Energy above the bulk, density of states near the Fermi level, layer spacing and mean nearest-neighbour distance for a set of sheets that contain sulfur

Below are 10 sheets that contain sulfur with their energy above the bulk, density of states near the Fermi level, layer spacing and mean nearest-neighbour distance. The values come from calculations with PBE+D3(BJ), run in the unnamed code.

| crystal | form | energy above the bulk (J/m²) | DOS within 0.2 eV of the Fermi level (states/eV per atom) | layer spacing (Å) | mean nearest-neighbour distance (Å) |
|---|---|---|---|---|---|
| NbWSe2S2 | 3 layers | 0.69 | 0.54 | 6.0439 | 2.46 |
| ReTeS | 3 layers | 0.66 | 0.83 | 6.7006 | 2.50 |
| VWS4 | 4 layers | 0.62 | 0.49 | 5.9078 | 2.36 |
| ReW2MoS8 | 2 layers | 0.61 | 0.45 | 6.0387 | 2.40 |
| ReMoS4 | 3 layers | 0.60 | 0.47 | 6.0197 | 2.39 |
| ZnSiCS | 2 layers | 0.51 | 0.23 | 5.9014 | 1.95 |
| HfTeS | 2 layers | 0.45 | 0.22 | 6.2663 | 2.65 |
| VSnS4 | 3 layers | 0.44 | 0.40 | 5.4848 | 2.40 |
| NbSbS4 | 2 layers | 0.42 | 0.18 | 5.5902 | 2.48 |
| NiPS3 | 2 layers | 0.39 | 0.25 | 6.1904 | 2.13 |

Crystals with a higher density of states near the Fermi level mostly have a higher energy above the bulk. VSnS4 is an exception. Its density of states near the Fermi level is higher than that of ZnSiCS (0.40 states/eV per atom against 0.23 states/eV per atom). But its energy above the bulk is lower: 0.44 J/m² against 0.51 J/m². Split the table into the 3 crystals that contain rhenium and the rest. The mean density of states near the Fermi level is 0.58 states/eV per atom for the first group and 0.33 states/eV per atom for the second. The density of states near the Fermi level is highest for ReTeS (0.83 states/eV per atom) and lowest for NbSbS4 (0.18 states/eV per atom).